# Band gap and effective electron mass, crystals that contain fluorine

Listed here are 12 crystals that contain fluorine and their band gap and effective electron mass, each value calculated by Quantum ESPRESSO 7.5 with PBE.

```
crystal	band gap (eV)	electron mass (mₑ)
ScAuF4 (R-3m)	0.546	0.696
ScCuF4 (R-3m)	0.715	0.623
LiAgF2 (Pmn2_1)	1.246	0.730
K2NiF6 (Fm-3m)	1.738	2.892
CsLi3F4 (Pm-3m)	3.462	0.635
PbF2 (fluorite)	4.432	0.688
Rb3KCl2F2 (Pm)	4.654	0.508
CsK3F4 (Pm-3m)	5.045	0.520
K4LiAlF8 (C2/m)	5.728	0.607
KCaF3 (cubic perovskite)	6.168	0.567
MgF2 (rutile)	6.816	0.528
CsRbHfF6 (P3m1)	7.141	0.520
```

The band gap of CsRbHfF6, 7.141 eV, is the largest in the table. That of ScAuF4, 0.546 eV, is the smallest. A larger effective electron mass generally goes with a smaller band gap here, though not in every case.

Compare KCaF3 and Rb3KCl2F2. KCaF3 has a larger effective electron mass (0.567 mₑ vs 0.508 mₑ), but its band gap is larger: 6.168 eV vs 4.654 eV. ScAuF4 and PbF2 differ little in effective electron mass, 0.696 mₑ against 0.688 mₑ, yet clearly in band gap, 0.546 eV against 4.432 eV.